For 15 films with (11-20) faces, the mean nearest-neighbour distance and ionisation energy were calculated with r2SCAN in the unnamed code, and the results are collected below.

| crystal | crystal structure | film | mean nearest-neighbour distance (Å) | ionisation energy (eV) |
|---|---|---|---|---|
| ZnBe3Te2S2(11-20) | R3m | 3.8 Å | 2.167 | 6.237 |
| Cd5SeS4(11-20) | R3m | 8.3 Å | 2.498 | 6.199 |
| CsIBr2(11-20) | R-3m | 16.1 Å | 2.981 | 6.091 |
| Zn3Hg2S5(11-20) | R3m | 7.8 Å | 2.336 | 6.067 |
| ZnCdO2(11-20) | P3m1 | 10.1 Å | 1.983 | 5.763 |
| Hg2SeS(11-20) | P3m1 | 4.2 Å | 2.488 | 5.627 |
| AlGa2AsP2(11-20) | P3m1 | 7.9 Å | 2.348 | 5.606 |
| MgZn2Cd2Te5(11-20) | R3m | 6.7 Å | 2.678 | 5.573 |
| Al2InN3(11-20) | P3m1 | 8.1 Å | 1.885 | 5.276 |
| Al4Sb3As(11-20) | R3m | 8.5 Å | 2.573 | 5.225 |
| SnGeSiC(11-20) | R3m | 3.8 Å | 1.997 | 5.098 |
| AlGaAsN(11-20) | P3m1 | 9.0 Å | 2.008 | 4.956 |
| Mg3ZnO4(11-20) | R-3m | 6.0 Å | 1.989 | 4.951 |
| GaInSb2(11-20) | R3m | 6.7 Å | 2.699 | 4.817 |
| SnPbTeS(11-20) | R3m | 8.8 Å | 2.742 | 4.622 |

The highest ionisation energy belongs to ZnBe3Te2S2(11-20) (6.237 eV) and the lowest to SnPbTeS(11-20) (4.622 eV). In this table, the mean nearest-neighbour distance and the ionisation energy show no clear relation to each other. The mean ionisation energy is 5.845 eV for the 3 crystals that contain cadmium and 5.381 eV for those that do not.